### Mean nearest-neighbour distance and maximum zone-centre phonon frequency without LO shift of crystals of space group P4/mmm from calculation

The mean nearest-neighbour distance and maximum zone-centre phonon frequency without LO shift shown in the table for 9 crystals of space group P4/mmm are not measured but computed, using SevenNet-l3i5 as implemented in SevenNet.

| crystal | mean nearest-neighbour distance (Å) | max. phonon at Γ, no LO shift (cm⁻¹) |
|---|---|---|
| Mg2CdFeO4 | 2.1489 | 744.87 |
| Hf3Ti5N8 | 2.1626 | 582.74 |
| Hf2InAgO6 | 2.1982 | 759.28 |
| Hf2SnPb3O9 | 2.2380 | 717.70 |
| YScN2 | 2.3653 | 506.26 |
| ZnNiCu2 | 2.5346 | 268.16 |
| K2TaNbS6 | 2.6323 | 389.76 |
| BaSrTi2Se6 | 2.7334 | 240.83 |
| Sr2TiBiSe6 | 2.7628 | 233.45 |

Hf2InAgO6 stands out with a maximum zone-centre phonon frequency without LO shift of 759.28 cm⁻¹, the highest in the table, while the maximum zone-centre phonon frequency without LO shift of Sr2TiBiSe6, at 233.45 cm⁻¹, is the lowest. A general trend links the two properties, in that a higher maximum zone-centre phonon frequency without LO shift usually comes with a smaller mean nearest-neighbour distance. Hf2InAgO6 and Mg2CdFeO4 run against this tendency. Hf2InAgO6 has the higher maximum zone-centre phonon frequency without LO shift (759.28 cm⁻¹ against 744.87 cm⁻¹), while its mean nearest-neighbour distance of 2.1982 Å is larger than the 2.1489 Å of Mg2CdFeO4. If we separate out the 3 crystals that contain oxygen, their mean maximum zone-centre phonon frequency without LO shift is 740.62 cm⁻¹, while the others average 370.20 cm⁻¹.